# Computed elastic constant C33, band gap, Debye temperature and density of states near the Fermi level of crystals of four elements

Calculations with PBEsol in the unnamed plane-wave code gave the elastic constant C33, band gap, Debye temperature and density of states near the Fermi level for 10 crystals of four elements, which are tabulated below.

\begin{tabular}{lrrrrr}
\hline
crystal & structure & C33 (GPa) & band gap (eV) & elastic Debye temperature (K) & DOS within 0.2 eV of the Fermi level (states/eV per atom) \\
\hline
Al2GaBiAs2 & P3m1 & 117.6 & 0.00 & 270.54 & 0.05 \\
BaAuSi2Ge & I4mm & 127.2 & 0.00 & 295.84 & 0.23 \\
SrMg2InGe & I4mm & 90.2 & 0.00 & 304.23 & 0.28 \\
TaRuWC & P-6m2 & 560.3 & 0.00 & 421.39 & 0.54 \\
Al3CoNiPt & P4mm & 226.0 & 0.00 & 421.83 & 0.48 \\
V2CoNi2Si4 & P3m1 & 267.2 & 0.00 & 495.86 & 0.59 \\
TaVMoP3 & P3m1 & 435.7 & 0.00 & 553.65 & 0.41 \\
Ti3TaAl2N2 & P3m1 & 322.4 & 0.00 & 610.22 & 0.44 \\
TaMo2CN2 & P3m1 & 780.3 & 0.00 & 672.68 & 0.32 \\
TiNbCN & P4mm & 682.9 & 0.00 & 816.59 & 0.39 \\
\hline
\end{tabular}

The highest Debye temperature in the table was found for TiNbCN, at 816.59 K, and the lowest for Al2GaBiAs2, at 270.54 K. In general, a higher elastic constant C33 went together with a higher Debye temperature, although not in every case. The tendency did not hold for TaRuWC compared with V2CoNi2Si4: with a higher elastic constant C33 (560.3 GPa against 267.2 GPa), TaRuWC had a lower Debye temperature, 421.39 K against 495.86 K. A mean Debye temperature of 699.83 K was found for the 3 crystals that contain nitrogen, and one of 394.76 K for the rest.